The table lists the calculated density, mean nearest-neighbour distance and density of states near the Fermi level of 12 crystals of space group Immm. All values were obtained with r2SCAN in the unnamed code.

| crystal | density (g/cm³) | mean nearest-neighbour distance (Å) | DOS within 0.2 eV of the Fermi level (states/eV per atom) |
|---|---|---|---|
| PtRh2 | 15.6 | 2.7053 | 1.557 |
| PdRh2 | 12.3 | 2.6853 | 1.714 |
| NiRh2 | 11.5 | 2.5810 | 1.633 |
| InAgAu2Sn2 | 10.9 | 2.8520 | 0.390 |
| VNi2 | 8.4 | 2.4943 | 0.820 |
| Co2MoB4 | 7.5 | 1.9258 | 0.255 |
| Nb2CuSi2 | 7.0 | 2.4536 | 0.424 |
| In3SbTe2 | 6.8 | 3.0473 | 0.280 |
| NbPSe | 6.4 | 2.5325 | 0.381 |
| Zr2NbO6 | 6.4 | 2.1736 | 0.658 |
| Ba2CuO3 | 6.3 | 2.1950 | 0.114 |
| Sc3RuC4 | 5.1 | 1.8780 | 0.322 |

As a tendency, the crystals with the higher densities of states near the Fermi level also have the higher densities. Zr2NbO6 and Co2MoB4 depart from this tendency. The density of states near the Fermi level of Zr2NbO6 is higher (0.658 states/eV per atom against 0.255 states/eV per atom), but its density is lower (6.4 g/cm³ against 7.5 g/cm³).